Computed shear modulus, transverse speed of sound and formation energy of crystals of three elements

The table lists 9 crystals of three elements together with their shear modulus, transverse speed of sound and formation energy, calculated with MACE-MPA-0+D3(BJ) in MACE.

| crystal | structure | shear modulus (GPa) | transverse speed of sound (km/s) | formation energy (eV/atom) |
|---|---|---|---|---|
| TaCuO3 | R-3c | 69.66 | 2.8 | −2.1463 |
| LuYO3 | R32 | 69.56 | 3.1 | −3.8291 |
| Hg3TeS2 | C2 | 12.27 | 1.2 | −0.1627 |
| In4As3P | P-43m | 22.22 | 2.0 | −0.1826 |
| ZnCS3 | R-3c | 22.92 | 2.6 | −0.0958 |
| Al2SeS2 | Imm2 | 24.28 | 2.9 | −1.0241 |
| Ba3Lu2O6 | I4/mmm | 33.97 | 2.2 | −3.2629 |
| Ga6AsP5 | Cm | 41.29 | 3.1 | −0.3995 |
| GdGa3O6 | R3 | 63.02 | 3.0 | −2.4252 |

A higher shear modulus goes, as a rule, with a lower formation energy. Of TaCuO3 and Ba3Lu2O6, it is TaCuO3 that has the higher shear modulus (69.66 GPa, against 33.97 GPa for Ba3Lu2O6). Its formation energy, however, is higher: −2.1463 eV/atom against −3.2629 eV/atom. The highest formation energy in the table belongs to ZnCS3, with −0.0958 eV/atom, and the lowest to LuYO3, with −3.8291 eV/atom. The mean formation energy is −2.9159 eV/atom over the 4 crystals that contain oxygen and −0.3729 eV/atom over the remaining ones. With almost equal shear modulus, at 69.66 GPa for TaCuO3 and 69.56 GPa for LuYO3, the two crystals differ distinctly in formation energy, at −2.1463 eV/atom and −3.8291 eV/atom respectively.